### Density of states near the Fermi level, maximum shift of a host atom and outward shift of the neighbours of point defects in crystals that contain nitrogen

I calculated the density of states near the Fermi level, maximum shift of a host atom and outward shift of the neighbours of 6 point defects in crystals that contain nitrogen with LDA, running CP2K 2026.2, and set out the values in the table below.

```
crystal    crystal structure                                              defect  DOS within 0.4 eV of the Fermi level (states/eV per atom)  max. shift of a host atom (Å)  mean outward shift of neighbours (Å)
Al3Ga3PN5               P3m1          Ga vacancy (site 1 of 3), cell of 35 atoms                                                      0.218                            0.4                                  0.32
Ca6SiBiN2              Fm-3m                        Ca vacancy, cell of 39 atoms                                                      0.591                            0.2                                  0.14
Ti5CN4                  C2/m           N vacancy (site 1 of 2), cell of 29 atoms                                                      0.355                            0.1                                  0.09
Ti4CN3                 Pm-3m  Ti vacancy (next to 2 C and 4 N), cell of 31 atoms                                                      0.311                            0.1                                  0.04
In3AsPN                 P3m1                         N vacancy, cell of 23 atoms                                                      0.203                            0.6                                 -0.02
Al2InPN2                P3m1                         P vacancy, cell of 23 atoms                                                      0.128                            0.2                                 -0.13
```

Of the crystals in the table, the Ca vacancy in Ca6SiBiN2 has the highest density of states near the Fermi level, 0.591 states/eV per atom, and the P vacancy in Al2InPN2 the lowest, 0.128 states/eV per atom. A larger outward shift of the neighbours goes, in most cases, with a higher density of states near the Fermi level. Consider the Ga vacancy in Al3Ga3PN5 and the N vacancy in Ti5CN4. The outward shift of the neighbours is 0.32 Å for the Ga vacancy in Al3Ga3PN5 and 0.09 Å for the N vacancy in Ti5CN4, so the Ga vacancy in Al3Ga3PN5 has the larger outward shift of the neighbours. Its density of states near the Fermi level, however, is lower: 0.218 states/eV per atom, as against 0.355 states/eV per atom. The 3 crystals that contain phosphorus have a mean density of states near the Fermi level of 0.183 states/eV per atom, the others one of 0.419 states/eV per atom.